# Calculated degree of spin polarisation near the Fermi level and Fermi velocity of crystals that contain manganese

This table holds calculated degree of spin polarisation near the Fermi level and Fermi velocity for 15 crystals that contain manganese. The calculations used SCAN as implemented in VASP. The structures used here were first relaxed with PBE.

| crystal | degree of spin polarisation (%) | mean Fermi velocity (×10⁵ m/s) |
|---|---|---|
| MnSi (zinc blende) | 47.09 | 7.51 |
| MnAl2Fe (P4/mmm) | 30.97 | 3.45 |
| Mn2CoNi (Pmm2) | 9.57 | 2.06 |
| MnSi (P6_3/mmc) | 9.44 | 5.90 |
| MnAs (NiAs type) | 4.40 | 5.56 |
| MnFeCo2 (P4/mmm) | 51.17 | 3.97 |
| MnB2 (P6/mmm) | 5.73 | 4.25 |
| RbMnTe2 (I-4m2) | 100.00 | 4.08 |
| MnS (rock salt) | 35.43 | 4.38 |
| MnFe2Pt (P3m1) | 62.96 | 3.07 |
| MnAl2W (P4/mmm) | 26.09 | 4.22 |
| MnFeNi2 (P4/mmm) | 55.01 | 4.33 |
| MnNi2Pd (I4/mmm) | 67.75 | 2.70 |
| MnRhBiAs (P3m1) | 46.12 | 6.56 |
| Mn3Pt (Cu3Au type) | 30.00 | 2.98 |

Of all entries, RbMnTe2 shows the highest degree of spin polarisation near the Fermi level (100.00 %) and MnAs the lowest degree of spin polarisation near the Fermi level (4.40 %). No clear relation between the Fermi velocity and the degree of spin polarisation near the Fermi level is seen in this table. Although MnB2 and MnFeNi2 are close in Fermi velocity (4.25 ×10⁵ m/s and 4.33 ×10⁵ m/s), the degree of spin polarisation near the Fermi level of MnB2 is 5.73 % and that of MnFeNi2 is 55.01 %.